Here are 14 films that contain phosphorus with their surface energy and mean nearest-neighbour distance. Every value comes from a PET-OMAD-S calculation run in UPET 0.3.1.

```
crystal	crystal structure	film	surface energy (J/m²)	mean nearest-neighbour distance (Å)
In3SbAsP(100)	Imm2	6.5 Å	0.54	2.62
In2SbP(11-20)	R3m	6.6 Å	0.49	2.61
In3AsP2(11-20)	P3m1	8.5 Å	0.62	2.54
AlInSbP(11-20)	R3m	8.4 Å	0.42	2.50
Ga2InSbP2(11-20)	P3m1	6.1 Å	0.52	2.44
GaInAsP(11-20)	R3m	8.3 Å	0.55	2.43
WP2(100)	C2/m	11.1 Å	1.70	2.40
Al3In2P5(11-20)	R3m	6.0 Å	0.88	2.39
Al2GaAs2P(010)	Imm2	12.0 Å	0.80	2.39
Al2InP3(010)	Imm2	12.0 Å	1.00	2.37
Ga2AsP(11-20)	R3m	3.9 Å	0.63	2.33
CrP(001)	Pnma	11.8 Å	2.48	2.27
Ga5AsP2N2(11-20)	R3m	5.4 Å	0.65	2.09
Al2PN(10-10)	R-3m	4.6 Å	0.95	2.01
```

The mean nearest-neighbour distance generally moves against the surface energy. Crystals with a higher surface energy mostly show a smaller mean nearest-neighbour distance, even if not all of them do. WP2(100) and Ga5AsP2N2(11-20) go against this trend. WP2(100) has the higher surface energy (1.70 J/m² against 0.65 J/m²), yet its mean nearest-neighbour distance is larger, at 2.40 Å against 2.09 Å. The comparison of In3SbAsP(100) with AlInSbP(11-20) also goes against the trend. The surface energy of In3SbAsP(100) is higher (0.54 J/m² versus 0.42 J/m²), while its mean nearest-neighbour distance (2.62 Å) is larger than that of AlInSbP(11-20) (2.50 Å). No crystal in the table exceeds the mean nearest-neighbour distance of In3SbAsP(100), at 2.62 Å, and none falls below that of Al2PN(10-10), at 2.01 Å.